Below are 15 films with (001) faces that contain oxygen. For each one the minimum direct gap and electron affinity were calculated with PBE0@PBE, using GPAW 26.7.0. Structure relaxation was done earlier, with PBEsol.

| crystal | crystal structure | film | minimum direct gap (eV) | electron affinity (eV) |
|---|---|---|---|---|
| Li2CO3(001) | C2/c | 5.6 Å | 7.540 | 0.45 |
| ZrGeO4(001) | – | 10 Å, O at the surface | 6.712 | 2.57 |
| RbSO2F(001) | P2_1/m | 13.6 Å | 6.486 | 1.27 |
| ZrO2(001) | Pnma | 9.7 Å | 6.212 | 2.94 |
| SiGeO4(001) | P2_1 | 14.1 Å | 5.634 | 4.28 |
| ZrHfO4(001) | P2_1 | 10.4 Å | 5.246 | 0.96 |
| WPbO4(001) | I4_1/a | 8.9 Å | 5.173 | 3.13 |
| MgZnO2(001) | I4_1/amd | 8.5 Å | 5.107 | 2.43 |
| Ba2HfO4(001) | I4/mmm | 20.0 Å | 4.931 | 0.55 |
| Al4GeO8(001) | C2/m | 15.1 Å | 4.635 | 3.72 |
| La2CdSnO6(001) | P2_1/c | 9.0 Å | 4.011 | 2.96 |
| Zr3S2O4(001) | – | 8 Å, S at the surface | 3.865 | 4.28 |
| TaNO(001) | C2/m | 19.2 Å | 3.758 | 3.58 |
| ZrGeSO3(001) | – | 10 Å, S at the surface | 3.534 | 3.91 |
| GeSnO4(001) | P-42_1m | 18.3 Å | 2.534 | 5.07 |

Crystals with a larger minimum direct gap mostly have a smaller electron affinity. SiGeO4(001) has a larger minimum direct gap than La2CdSnO6(001) (5.634 eV against 4.011 eV). Yet its electron affinity is larger: 4.28 eV against 2.96 eV.

A similar minimum direct gap does not mean a similar electron affinity. ZrHfO4(001) and WPbO4(001) show this. Their minimum direct gap values are 5.246 eV and 5.173 eV. Their electron affinity values are 0.96 eV and 3.13 eV. Now group the crystals. Those that contain germanium number 5. Their electron affinity averages 3.91 eV, against 2.25 eV for the others. The electron affinity ranges from 0.45 eV for Li2CO3(001) to 5.07 eV for GeSnO4(001).